For 12 point defects in crystals that contain chlorine, the maximum atomic spin moment, gap between filled and empty levels and change in volume per atom were calculated with PBEsol, using Quantum ESPRESSO 7.5. The results are collected in the following table.

```
crystal	crystal structure	defect	max. spin moment of an atom (μB)	gap between filled and empty levels (eV)	change in volume (%)
Cs2LiInCl6	Fm-3m	8.33% O	0.729	0.29	-1.871
Cs2TiCl6	Fm-3m	S-doped, cell of 36 atoms	0.442	0.00	0.141
PbClF	P4/nmm	Se-doped, cell of 24 atoms	0.566	0.15	0.734
YClO	P4/nmm	N-doped, cell of 24 atoms	0.610	0.15	0.882
TlCl	Cmcm	Te-doped, cell of 24 atoms	0.319	0.00	1.004
LiCl	Immm	S-doped, +1.6% biaxial strain in the (110) plane, cell of 32 atoms	0.522	0.20	1.168
NaCoCl3	Cmcm	Pb-doped, cell of 30 atoms	2.379	0.00	1.323
Li3ClO	Pm-3m	N-doped, cell of 40 atoms	0.587	0.00	1.399
Cs4IClF2	P4/m	Se-doped, cell of 32 atoms	0.741	0.08	1.754
LaB2ClO4	P-1	Ge-doped, cell of 32 atoms	0.130	0.55	3.265
SrCl2	fluorite	25% Se	0.600	0.00	4.177
ZnCl2	I-42d	Au-doped, cell of 30 atoms	0.393	0.25	7.786
```

The largest maximum atomic spin moment in the table was that of Pb-doped NaCoCl3, 2.379 μB, and the smallest was that of Ge-doped LaB2ClO4, 0.130 μB. No clear relation between the gap between filled and empty levels and the maximum atomic spin moment appeared in this table.